The table lists the density of states near the Fermi level, change in volume per atom and distance to the site's neighbours of 20 point defects in crystals that contain silicon, as calculated with PBEsol in the unnamed plane-wave code.

| crystal | crystal structure | defect | DOS within 0.4 eV of the Fermi level (states/eV per atom) | change in volume (%) | mean distance to neighbours (Å) |
|---|---|---|---|---|---|
| ThTc2Si2 | I4/mmm | Y-doped, +1.6% biaxial strain in the (001) plane, cell of 25 atoms | 0.9 | -0.31 | 3.2657 |
| ThSi | Pnma | Y-doped, cell of 32 atoms | 0.8 | -0.56 | 3.0447 |
| Hf2Ti5NbSi8 | Pmm2 | Y-doped, cell of 32 atoms | 0.6 | 1.74 | 2.9778 |
| Zr5Si3 | P6_3/mcm | Ga-doped, cell of 32 atoms | 0.5 | 0.44 | 2.9251 |
| TiWSiGe | Pmm2 | Nb-doped, cell of 32 atoms | 0.5 | 0.67 | 2.8181 |
| ZrReSi | P-62m | Ti-doped, cell of 27 atoms | 0.3 | -1.12 | 2.8085 |
| Ti4Si3Ge | Fmmm | 8.33% As | 0.6 | 1.16 | 2.8047 |
| HfSi2 | Cmcm | Sb-doped, cell of 30 atoms | 0.3 | 2.07 | 2.7818 |
| Ti4Si5Ge3 | C2 | 6.67% Sb | 0.3 | 1.88 | 2.7781 |
| W3MoSi4Ge4 | I4mm | 12.5% In | 0.2 | 2.55 | 2.7460 |
| Pt2Si | P-62m | 8.33% Ni | 0.2 | -1.46 | 2.7002 |
| Nb5Si3 | P6_3/mcm | 10% Hf | 0.7 | 1.18 | 2.6757 |
| Ta2Si | I4/mcm | As-doped, cell of 24 atoms | 0.6 | 0.44 | 2.6322 |
| CoSi | CsCl type | 12.5% In | 0.8 | 9.31 | 2.6145 |
| WSi2 | I4/mmm | Rh-doped, cell of 48 atoms | 0.3 | 0.58 | 2.6114 |
| HfNiSi2 | Pmn2_1 | 12.5% Al | 0.4 | 1.52 | 2.5716 |
| CoNi3Si4 | Pm | 8.33% Al, +2% biaxial strain in the (100) plane | 0.3 | 1.27 | 2.5603 |
| Co3Ni2Si10 | R-3m | 16.7% Au | 0.2 | 2.24 | 2.5064 |
| SiSn | Ama2 | Ge-doped, cell of 32 atoms | 0.4 | 0.30 | 2.4935 |
| Si3GeSn4 | R3m | B-doped, +1% biaxial strain in the (0001) plane, cell of 32 atoms | 0.2 | -0.56 | 2.2478 |

In these data, the change in volume per atom gives no clear indication of the distance to the site's neighbours. The mean change in volume per atom is 4.27 % for the 3 crystals that contain cobalt and 0.62 % for all others.